In this section I turn to 17 crystals that contain oxygen. Their volume per atom, maximum atomic spin moment and formation energy, as listed below, come from calculations with PBE+U that I carried out in VASP 6.6.1.

```
crystal      structure  volume per atom (Å³)  max. spin moment of an atom (μB)  formation energy (eV/atom)
FeCu5O4           Aea2                  12.7                               4.1                      −0.710
NaFeAgO2        Cmc2_1                  13.7                               3.8                      −1.118
CoSeO4F           C2/c                  13.1                               3.1                      −1.305
Mn4CdNi3O12       Im-3                   9.8                               3.1                      −1.519
Rb2Fe2O3          Pnma                  22.1                               3.6                      −1.539
Rb4MnO4            P-1                  21.9                               3.0                      −1.650
Na3CrCo2O6        C2/m                  10.0                               2.9                      −1.800
Na4Mn2O5          Fddd                  12.6                               3.8                      −1.891
Ni4B3SbO10          Cm                  10.4                               1.8                      −1.918
VMnSb2O6          C2/c                  13.7                               4.6                      −1.968
SrMn4O9           Pmmn                  11.7                               3.2                      −1.975
Zn2Fe2OF6        Fd-3m                  12.0                               3.8                      −2.288
Li3V3ZnO8         C2/m                   9.9                               1.4                      −2.296
BaV2Be2O8        P-3m1                  15.0                               0.0                      −2.831
Mg2Nb2CrO8        C2/c                  11.8                               3.7                      −2.914
LiLaVO4         P4/nmm                  12.6                               1.0                      −2.937
Li2EuNb2O7        Cmcm                  12.2                               6.6                      −3.018
```

The maximum atomic spin moment ranges from 0.0 μB for BaV2Be2O8 to 6.6 μB for Li2EuNb2O7. For these crystals, maximum atomic spin moment and volume per atom seem to vary independently of one another. The mean maximum atomic spin moment is 1.8 μB for the 4 crystals that contain vanadium and 3.6 μB for all the others.